**Table of band gap, volume per atom and density for crystals that contain aluminium**

Each of the 12 crystals that contain aluminium below is given with its band gap, volume per atom and density. These were calculated with vdW-DF-cx in SIESTA.

| crystal | band gap (eV) | volume per atom (Å³) | density (g/cm³) |
|---|---|---|---|
| Al3B5N8 (Pmm2) | 3.0 | 9.834 | 2.607 |
| Al2GaInO6 (R3) | 2.9 | 10.034 | 5.535 |
| YAl3N4 (Cmmm) | 1.7 | 10.091 | 4.646 |
| AlGaIn2O6 (R3) | 1.9 | 10.848 | 6.465 |
| LaAl2BiO6 (I-42m) | 2.4 | 10.892 | 7.590 |
| Sc5Al2P7 (C2/m) | 0.0 | 17.902 | 3.283 |
| AlInCu2SeS3 (P1) | 0.8 | 20.813 | 4.428 |
| AlP (zinc blende) | 1.6 | 20.916 | 2.300 |
| AlAgS2 (I-42d) | 2.0 | 21.336 | 3.871 |
| Al2AsP (P-4m2) | 1.2 | 22.148 | 2.996 |
| SrAl2Se4 (Cccm) | 3.1 | 26.723 | 4.061 |
| Al2Ga2Sb3As (Cm) | 0.3 | 28.085 | 4.683 |

The density ranges from 2.300 g/cm³ for AlP to 7.590 g/cm³ for LaAl2BiO6. The volume per atom does not follow the density in any clear way. The density follows from two numbers: the mean atomic mass and the volume per atom. Divide the first by the second. For u and Å³, the factor 1.6605 converts to g/cm³. Crystals that contain oxygen, 3 of them, have a mean density of 6.530 g/cm³. The remaining ones have a mean of 3.653 g/cm³. The density of YAl3N4 (4.646 g/cm³) is close to that of Al2Ga2Sb3As (4.683 g/cm³). The volume per atom, though, is 10.091 Å³ for YAl3N4 and 28.085 Å³ for Al2Ga2Sb3As. Whether every crystal here can be made is not shown by such calculations. Some exist only on paper.